Table of maximum atomic spin moment and gap between filled and empty levels for point defects in crystals that contain ruthenium

The following table gives calculated values of maximum atomic spin moment and gap between filled and empty levels for 6 point defects in crystals that contain ruthenium. All calculations used HSE06 and were run in VASP 6.6.1. Before the calculations, each structure was relaxed using r2SCAN.

| crystal | crystal structure | defect | max. spin moment of an atom (μB) | gap between filled and empty levels (eV) |
|---|---|---|---|---|
| Ba2LaRuO6 | R-3 | Cl-doped, cell of 30 atoms | 2.21 | 0.43 |
| LiRuBi2O6 | P2_1/c | Bi-on-Li antisite, cell of 40 atoms | 2.04 | 0.82 |
| SrRu2O6 | P-31m | Ir-doped, cell of 27 atoms | 2.03 | 1.00 |
| RuS2 | Pa-3 | Cl-doped, cell of 24 atoms | 0.36 | 0.36 |
| RuSi | P2_13 | 6.25% Ir | 0.21 | 0.00 |
| RuTe2 | Pa-3 | Ru vacancy, cell of 23 atoms | 0.00 | 0.00 |

Crystals with a larger maximum atomic spin moment tend to have a larger gap between filled and empty levels as well. An exception: Cl-doped Ba2LaRuO6 has a larger maximum atomic spin moment than Ir-doped SrRu2O6 (2.21 μB and 2.03 μB), but the gap between filled and empty levels of Cl-doped Ba2LaRuO6, 0.43 eV, is smaller than that of Ir-doped SrRu2O6, 1.00 eV. The mean gap between filled and empty levels is 0.75 eV over the 3 crystals that contain oxygen and 0.12 eV over the rest.